This covers 13 crystals of three elements. For each one the table gives elastic constant C13, elastic constant C12 and Poisson's ratio, calculated with PET-MAD-S 1.6 in UPET.

```
crystal          C13 (GPa)  C12 (GPa)  Poisson's ratio
LiScSe2 (P-6m2)       20.2         54             0.39
Ta2SeS (P-6m2)       136.4        128             0.34
HfSiC2 (R3m)          92.2         84             0.32
VWC (I-4m2)          151.4        179             0.32
AlCu2Ag (P-3m1)       63.6         94             0.31
YCd2Ge2 (P-3m1)       42.0         37             0.30
InBSb2 (P3m1)         40.7         26             0.28
K2PdF4 (P4/mmm)       15.4         13             0.27
Al2PN (P3m1)          73.5         71             0.27
HfTiN2 (P4/nmm)       88.4        204             0.25
Ta2MoN3 (P-6m2)      110.9        167             0.24
Hf3CN2 (P-3m1)       137.9        109             0.22
ScVC2 (R-3m)         113.8        114             0.20
```

K2PdF4 has the lowest elastic constant C13 here, 15.4 GPa. At the other end is VWC, with 151.4 GPa. Elastic constant C13 and elastic constant C12 tend to go together. Where the elastic constant C13 is higher, the elastic constant C12 is usually higher too. Hf3CN2 and HfTiN2 go against this. Hf3CN2 has the higher elastic constant C13 of the two (137.9 GPa against 88.4 GPa), but its elastic constant C12 is lower: 109 GPa against 204 GPa.